# Formation energy and mean nearest-neighbour distance of crystals of space group F-43m that contain molybdenum

Here we look at 7 crystals of space group F-43m that contain molybdenum. Their formation energy and mean nearest-neighbour distance were calculated with vdW-DF-cx, using SIESTA, and are given in the table.

| crystal | formation energy (eV/atom) | mean nearest-neighbour distance (Å) |
|---|---|---|
| KLaMgMoO6 | −2.84 | 2.10 |
| RbLaMgMoO6 | −2.81 | 2.11 |
| NaLaMgMoO6 | −2.79 | 2.09 |
| LaMgTlMoO6 | −2.59 | 2.11 |
| TaRuWMo | −0.09 | 2.73 |
| TaIrWMo | −0.09 | 2.74 |
| TaRhWMo | −0.04 | 2.73 |

Crystals with a larger mean nearest-neighbour distance mostly also have a higher formation energy. This does not hold for TaIrWMo and TaRhWMo, though: the mean nearest-neighbour distance of TaIrWMo is larger (2.74 Å compared with 2.73 Å), yet its formation energy is lower than that of TaRhWMo (−0.09 eV/atom compared with −0.04 eV/atom). The formation energy ranges from −2.84 eV/atom for KLaMgMoO6 up to −0.04 eV/atom for TaRhWMo.

Calculations like these do not tell us whether all of these crystals can actually be made, and some of them exist only on paper.